Calculated volume per atom and density of crystals of two elements

The table lists the volume per atom and density of 16 crystals of two elements, calculated with PBE+D2 in ABINIT. Mean atomic mass is derived from the formula, not from the calculations.

| crystal | structure | volume per atom (Å³) | density (g/cm³) | mean atomic mass (u) |
|---|---|---|---|---|
| Li2S | antifluorite | 15.451 | 1.646 | 15.31 |
| MgO | rock salt | 9.251 | 3.617 | 20.15 |
| BeS | wurtzite | 14.265 | 2.390 | 20.54 |
| CaS | rock salt | 22.894 | 2.616 | 36.07 |
| GaN | rock salt | 9.575 | 7.260 | 41.87 |
| BeSe | wurtzite | 17.065 | 4.281 | 43.99 |
| ZrCl4 | P2/c | 28.232 | 2.741 | 46.60 |
| GaP | wurtzite | 19.862 | 4.209 | 50.35 |
| SiGe | P-3m1 | 21.000 | 3.982 | 50.36 |
| Rb2S | antifluorite | 37.896 | 2.965 | 67.67 |
| BeTe | wurtzite | 22.197 | 5.110 | 68.31 |
| Rb2Se | antifluorite | 42.373 | 3.264 | 83.30 |
| InSe | P6_3/mmc | 28.453 | 5.655 | 96.90 |
| Rb2Te | antifluorite | 50.162 | 3.294 | 99.51 |
| MoTe2 | R3m | 25.417 | 7.647 | 117.05 |
| InTe | P6_3/mmc | 34.359 | 5.858 | 121.21 |

The mean atomic mass and the volume per atom tend to rise together. Where the mean atomic mass is higher, the volume per atom is mostly larger. The tendency does not hold for MoTe2 and Rb2S. Although MoTe2 has the higher mean atomic mass, 117.05 u against 67.67 u, its volume per atom of 25.417 Å³ is smaller than the 37.896 Å³ of Rb2S. Averaged over the 3 crystals that contain rubidium, the volume per atom is 43.477 Å³. Over the remaining crystals it is 20.617 Å³. For BeS 14.265 Å³, BeSe 17.065 Å³, BeTe 22.197 Å³, where one element moves down its group, each step raises the volume per atom. Rb2Te has the largest volume per atom in the table, 50.162 Å³, and MgO the smallest, 9.251 Å³.